Volume per atom and density of crystals of two elements

For 16 crystals of two elements we have calculated the volume per atom and density with PET-OMAD-S, using UPET, and the results are collected in the following table. The mean atomic mass listed in the table follows from the formula of each crystal and does not depend on the calculations.

| crystal | volume per atom (Å³) | density (g/cm³) | mean atomic mass (u) |
|---|---|---|---|
| TiO2 (I4_1/amd) | 11.295 | 3.9 | 27 |
| Ni3Mo (Pmmn) | 11.440 | 9.9 | 68 |
| RuRe (WC type) | 13.925 | 17.1 | 144 |
| Ti3Al5 (Pmmm) | 15.630 | 3.7 | 35 |
| NbAl3 (I4/mmm) | 15.655 | 4.6 | 43 |
| AuW3 (Fm-3m) | 16.033 | 19.4 | 187 |
| NbMo (Imm2) | 16.328 | 9.6 | 94 |
| HfS (WC type) | 16.644 | 10.5 | 105 |
| HfPt2 (I4/mmm) | 16.788 | 18.7 | 190 |
| SrZn5 (P6/mmm) | 17.773 | 6.5 | 69 |
| Ta3Sn (Pm-3n) | 18.120 | 15.2 | 165 |
| SnF2 (rutile) | 18.939 | 4.6 | 52 |
| In3Pd2 (P-3m1) | 19.628 | 9.4 | 111 |
| YS (rock salt) | 20.319 | 4.9 | 60 |
| Zr3Ti (Cu3Au type) | 20.875 | 6.4 | 80 |
| GeSn5 (P3m1) | 32.705 | 5.6 | 111 |

The density ranges from 3.7 g/cm³ for Ti3Al5 up to 19.4 g/cm³ for AuW3. The table suggests that the mean atomic mass generally follows the density: crystals whose density is higher mostly have a mean atomic mass that is higher too. The tendency does not hold for Ni3Mo and GeSn5. With a higher density (9.9 g/cm³ against 5.6 g/cm³), Ni3Mo still has a lower mean atomic mass (68 u against 111 u). One might expect GeSn5, with its heavier atoms, to be denser than Ni3Mo. It is less dense because its volume per atom is 32.705 Å³, compared with 11.440 Å³ for Ni3Mo, and density is the mean atomic mass divided by this volume.